# Table of densities of states near the Fermi level for crystals that contain sulfur

The densities of states near the Fermi level given here for 12 crystals that contain sulfur were calculated, with SCAN as the method and VASP 6.6.1 as the code. All structures were first relaxed with PBEsol and then used as they were. The mean atomic mass is not a result of the calculations. It follows directly from the formula.

| crystal | structure | DOS within 0.2 eV of the Fermi level (states/eV per atom) | mean atomic mass (u) |
|---|---|---|---|
| AuBiS2 | P3m1 | 0.25 | 118 |
| InAgTeS | R3m | 0.32 | 96 |
| TlNi2S2 | I4/mmm | 0.86 | 77 |
| PtRuS4 | Cmmm | 0.81 | 71 |
| MoSnS4 | P-4m2 | 0.78 | 57 |
| TaVS5 | I4mm | 0.54 | 56 |
| VAgS2 | R3m | 0.48 | 56 |
| RbLaTi2S6 | P4/mmm | 0.13 | 51 |
| VSnS4 | Cmmm | 0.27 | 50 |
| KMnCu3S4 | P-43m | 0.58 | 46 |
| FeS | NiAs type | 0.64 | 44 |
| MnS2 | Pnnm | 0.21 | 40 |

TlNi2S2 has the highest density of states near the Fermi level in the table, 0.86 states/eV per atom, and RbLaTi2S6 the lowest, 0.13 states/eV per atom. For these crystals, knowing the mean atomic mass tells you little about the density of states near the Fermi level.